We consider 15 films that contain indium. Their band gap and ionisation energy were computed in CP2K at the PBE+D3(BJ) level and are listed below. A prior relaxation with PBEsol provided the crystal structures.

| crystal | crystal structure | film | band gap (eV) | ionisation energy (eV) |
|---|---|---|---|---|
| Al4InP5(11-20) | R3m | 3.9 Å | 2.250 | 6.176 |
| AlInP2(010) | Cm | 8.0 Å | 1.876 | 5.584 |
| In2SbAs(11-20) | R3m | 4.5 Å | 1.295 | 4.844 |
| GaInP2(110) | Pmn2_1 | 10.7 Å | 1.208 | 4.663 |
| Al2InP3(010) | Imm2 | 11.9 Å | 1.124 | 5.607 |
| AlInB2Sb4(010) | Cm | 4.0 Å | 0.994 | 5.043 |
| In2SbP(11-20) | R3m | 8.8 Å | 0.960 | 4.825 |
| Al2In3Sb4As(11-20) | R3m | 8.9 Å | 0.828 | 4.713 |
| Ga2InAs3(100) | Imm2 | 10.2 Å | 0.787 | 4.838 |
| Al2Ga2InSb5(11-20) | R3m | 8.8 Å | 0.671 | 4.651 |
| In2PN(11-20) | P3m1 | 5.7 Å | 0.617 | 5.178 |
| InN(110) | zinc blende | 8.8 Å | 0.482 | 5.190 |
| In5As2P3(100) | I-4m2 | 6.3 Å | 0.471 | 5.097 |
| AlInTe3(0001) | R-3 | 6.5 Å | 0.398 | 5.106 |
| AlGaInAs3(11-20) | P3m1 | 6.2 Å | 0.351 | 4.967 |

- Of all entries, Al4InP5(11-20) has the highest ionisation energy (6.176 eV). At the other end stands Al2Ga2InSb5(11-20), with 4.651 eV.
- Here the ionisation energy does not follow the band gap in any clear way.
- The 4 crystals that contain gallium have a mean ionisation energy of 4.780 eV. For the others, the mean is 5.215 eV.